# Elastic constant C11, elastic constant C12 and c-axis product of resistivity and mean free path for a set of elemental crystals

The table below lists the elastic constant C11, elastic constant C12 and c-axis product of resistivity and mean free path of 9 elemental crystals, as calculated with PBE in VASP 6.6.1.

```
crystal	C11 (GPa)	C12 (GPa)	c-axis product of resistivity and mean free path (×10⁻¹⁶ Ω m²)
Tl (hcp)	28.8	24.08	9.08
Au (I4/mmm)	162.2	121.41	8.76
Au (bcc)	131.8	140.90	8.44
Co (hcp)	360.7	170.55	4.77
Os (hcp)	740.0	231.44	4.38
Ni (fcc)	274.1	156.07	4.14
Tc (hcp)	489.8	224.02	3.89
Ru (hcp)	574.9	185.50	3.84
Ir (hcp)	598.0	201.39	2.74
```

Among these crystals, Tl has the largest c-axis product of resistivity and mean free path and Ir the smallest. The elastic constant C11 and the c-axis product of resistivity and mean free path tend to move in opposite directions: where the elastic constant C11 is higher, the c-axis product of resistivity and mean free path is mostly smaller. The tendency does not hold in every case. Compare Os and Tc: the former has the higher elastic constant C11 (740.0 GPa against 489.8 GPa), but its c-axis product of resistivity and mean free path is larger (4.38 ×10⁻¹⁶ Ω m² against 3.89 ×10⁻¹⁶ Ω m²).